## Results for the minimum direct gap, electron affinity and ionisation energy of films that contain sulfur

We calculated the minimum direct gap, electron affinity and ionisation energy of 7 films that contain sulfur with AM05, using SIESTA, and collected the results in the table below. The calculations were carried out on structures relaxed with r2SCAN.

```
crystal,crystal structure,film,minimum direct gap (eV),electron affinity (eV),ionisation energy (eV)
SrS(001),rock salt,14.9 Å,2.54,1.64,4.2
CdPbTeS(11-20),R3m,6.3 Å,2.06,3.01,4.9
Cd4TeS3(11-20),R-3m,7.8 Å,0.37,4.61,5.0
Cd5SeS4(11-20),R3m,4.2 Å,2.39,3.43,5.8
Zn2Cd3Se2S3(11-20),R3m,8.1 Å,1.95,3.92,5.9
AlGaS3(001),C2/m,13.5 Å,1.61,4.70,6.2
Zn3SO2(110),Cmc2_1,15.3 Å,1.83,4.48,6.3
```

A higher ionisation energy was, as a rule, accompanied by a larger electron affinity. The tendency did not hold for Zn2Cd3Se2S3(11-20) compared with Cd4TeS3(11-20): with a higher ionisation energy (5.9 eV against 5.0 eV), Zn2Cd3Se2S3(11-20) had a smaller electron affinity, 3.92 eV against 4.61 eV. The highest ionisation energy in the table was found for Zn3SO2(110), at 6.3 eV, and the lowest for SrS(001), at 4.2 eV.